Using PBE+D3(BJ) in GPAW, we calculated the formation energy and shear modulus of 7 crystals that contain antimony, and the results are collected in the table below. The mean atomic mass in the table is not a calculated result, but follows directly from each formula.

| crystal | structure | mean atomic mass (u) | formation energy (eV/atom) | shear modulus (GPa) |
|---|---|---|---|---|
| BiSbTe3 | R3m | 143 | -0.171 | 25 |
| Al3SbAs2 | I-4m2 | 59 | -0.278 | 36 |
| Sb2Se3 | R-3m | 96 | -0.271 | 27 |
| Al2SbAs | P-4m2 | 63 | -0.219 | 34 |
| BiSbI6 | R3 | 137 | -0.743 | 7 |
| Tl2BiSb | P4/mmm | 185 | 0.020 | 17 |
| Sb2S3 | R-3m | 68 | -0.351 | 26 |

For shear modulus, Al3SbAs2 sits at the upper end of the table with 36 GPa and BiSbI6 at the lower end with 7 GPa. Where the mean atomic mass is higher, the shear modulus is usually lower. The comparison of BiSbTe3 with BiSbI6 goes against the trend. With 143 u to 137 u, BiSbTe3 has the higher mean atomic mass, but with 25 GPa to 7 GPa, its shear modulus is the higher of the two. Averaged over the 3 crystals that contain bismuth, the shear modulus is 16 GPa. For the others, it is 31 GPa.